The table below lists the volume per atom, density and density of states near the Fermi level of 7 crystals that contain boron, calculated with PBE in CP2K 2026.2.

```json
[
  {"crystal": "FeCuB8", "structure": "C2/m", "volume per atom (Å³)": 7.920, "density (g/cm³)": 4.3, "DOS within 0.2 eV of the Fermi level (states/eV per atom)": 0.209},
  {"crystal": "FeNiB", "structure": "Fmmm", "volume per atom (Å³)": 8.987, "density (g/cm³)": 7.7, "DOS within 0.2 eV of the Fermi level (states/eV per atom)": 0.738},
  {"crystal": "TaB2", "structure": "P6/mmm", "volume per atom (Å³)": 9.143, "density (g/cm³)": 12.3, "DOS within 0.2 eV of the Fermi level (states/eV per atom)": 0.355},
  {"crystal": "BSbN2", "structure": "R3m", "volume per atom (Å³)": 11.304, "density (g/cm³)": 5.9, "DOS within 0.2 eV of the Fermi level (states/eV per atom)": 0.236},
  {"crystal": "HfVB2", "structure": "P4/mmm", "volume per atom (Å³)": 11.990, "density (g/cm³)": 8.7, "DOS within 0.2 eV of the Fermi level (states/eV per atom)": 0.392},
  {"crystal": "ZrTaB2", "structure": "P4/mmm", "volume per atom (Å³)": 13.202, "density (g/cm³)": 9.2, "DOS within 0.2 eV of the Fermi level (states/eV per atom)": 0.323},
  {"crystal": "AlB3As2P2", "structure": "R3m", "volume per atom (Å³)": 14.763, "density (g/cm³)": 3.8, "DOS within 0.2 eV of the Fermi level (states/eV per atom)": 0.154}
]
```

A higher density mostly goes with a higher density of states near the Fermi level in this table. Compare TaB2 and FeNiB: the density is 12.3 g/cm³ for TaB2 and 7.7 g/cm³ for FeNiB, so TaB2 has the higher density. Its density of states near the Fermi level, however, is lower: 0.355 states/eV per atom against 0.738 states/eV per atom. Reading down the density of states near the Fermi level column, the highest value is that of FeNiB, 0.738 states/eV per atom, and the lowest value is that of AlB3As2P2, 0.154 states/eV per atom.